The table below lists the mean nearest-neighbour distance and surface energy of 7 films with (11-20) faces, all calculated with rigid-ion Morse in LAMMPS.

| crystal | crystal structure | film | mean nearest-neighbour distance (Å) | surface energy (J/m²) |
|---|---|---|---|---|
| BaSrO2(11-20) | P-6m2 | 9.1 Å | 2.54 | 0.97 |
| SrCa3O4(11-20) | R-3m | 3.4 Å | 2.31 | 1.26 |
| Sc2O3(11-20) | R3m | 5.1 Å | 2.03 | 1.30 |
| CuScO2(11-20) | R-3m | 9.6 Å | 1.91 | 1.16 |
| LiAlO2(11-20) | R-3m | 7.1 Å | 1.85 | 2.67 |
| ScAlO3(11-20) | R3c | 7.5 Å | 1.84 | 2.12 |
| Al2O3(11-20) | R-3c | 4.8 Å | 1.77 | 2.95 |

The mean nearest-neighbour distance spans the range from 1.77 Å for Al2O3(11-20) to 2.54 Å for BaSrO2(11-20). Most crystals with a higher surface energy show a smaller mean nearest-neighbour distance, but this holds as a tendency rather than a rule. Compare SrCa3O4(11-20) with CuScO2(11-20). Although SrCa3O4(11-20) has a higher surface energy (1.26 J/m² versus 1.16 J/m²), its mean nearest-neighbour distance is larger (2.31 Å versus 1.91 Å).